# Survey of band gap, mean nearest-neighbour distance and density across crystals of space group P4/mmm that contain hydrogen

Listed below are the band gap, mean nearest-neighbour distance and density of 7 crystals of space group P4/mmm that contain hydrogen, as obtained from calculations at the LDA level with SIESTA 5.4.2. The mean atomic mass requires no calculation of the kind reported here, since it is fixed by the chemical formula.

| crystal | band gap (eV) | mean atomic mass (u) | mean nearest-neighbour distance (Å) | density (g/cm³) |
|---|---|---|---|---|
| HfTiH4 | 0.000 | 38.4 | 1.93 | 8.4 |
| InH2F | 0.000 | 34.0 | 1.94 | 3.8 |
| GaHF2 | 1.008 | 27.2 | 1.78 | 3.7 |
| BaSrH4 | 0.253 | 38.2 | 2.55 | 3.6 |
| SbHF2 | 0.000 | 40.2 | 2.11 | 3.5 |
| Na2HI | 2.712 | 43.5 | 2.93 | 2.8 |
| Na2CaH2Cl2 | 2.214 | 22.7 | 2.47 | 1.8 |

An inverse relation between band gap and density is apparent. Crystals whose band gap is larger generally have a lower density, though not in every case. An exception is GaHF2. Its band gap (1.008 eV) is larger than that of SbHF2 (0.000 eV), yet its density, 3.7 g/cm³, is higher than the 3.5 g/cm³ of SbHF2. Of the crystals in the table, 3 contain fluorine. Their band gap averages 0.336 eV, against 1.295 eV for the others. With LDA, calculated band gaps tend to fall below the measured values.